We ran r2SCAN+rVV10 calculations in the unnamed plane-wave code for 12 crystals that contain sulfur. The table shows the resulting densities. The mean atomic mass is not a calculated result. It follows from the formula.

\begin{tabular}{lrrr}
\hline
crystal & structure & mean atomic mass (u) & density (g/cm³) \\
\hline
Li2S & antifluorite & 15 & 1.7 \\
SiS2 & 2H-MoS2 type & 31 & 2.8 \\
CoPS3 & C2/m & 37 & 3.5 \\
GaS & P6\_3/mmc & 51 & 3.9 \\
ZrS2 & CdI2 type & 52 & 3.8 \\
MoS2 & P6\_3/mmc & 53 & 4.9 \\
LaAgS2 & R-3m & 78 & 5.7 \\
TaS2 & CdI2 type & 82 & 7.0 \\
WS2 & I4\_1/amd & 83 & 7.9 \\
WS2 & fluorite & 83 & 8.2 \\
PtS2 & R3m & 86 & 8.1 \\
LaTlS2 & P4/mmm & 102 & 6.3 \\
\hline
\end{tabular}

Where the density is higher, the mean atomic mass is usually higher too. The tendency does not hold for WS2 (fluorite) compared with LaTlS2. WS2 (fluorite) has the higher density, 8.2 g/cm³ against 6.3 g/cm³. Its mean atomic mass of 83 u is still lower than the 102 u of LaTlS2. WS2 (fluorite) has the lighter atoms of the two. It is still the denser one. The atoms of LaTlS2 each occupy 26.70 Å³, compared with 16.64 Å³ for WS2 (fluorite). The extra room per atom is the whole reason LaTlS2 is less dense. WS2 (fluorite) has the highest density here (8.2 g/cm³). Li2S has the lowest (1.7 g/cm³).